The table below lists the band gap and formation energy of 8 crystals of space group Cm that contain sulfur, calculated with PBE+D3(BJ) in VASP.

| crystal | band gap (eV) | formation energy (eV/atom) |
|---|---|---|
| Hf4Te3SeS4 | 0.0 | -1.30 |
| ZrMo2S6 | 0.0 | -1.08 |
| Ga8Se5S3 | 1.0 | -0.61 |
| In2Se2S | 0.6 | -0.53 |
| Sn4SeS7 | 1.1 | -0.51 |
| Pt3Se4S2 | 0.0 | -0.40 |
| Sb6Te6Se2S | 0.3 | -0.16 |
| Re3TeSe4S | 0.0 | -0.16 |

Within this set, the band gap does not follow the formation energy in any clear way. The mean band gap is 0.1 eV over the 3 crystals that contain tellurium and 0.5 eV over the rest.

It is known that PBE+D3(BJ) usually gives band gaps smaller than those measured.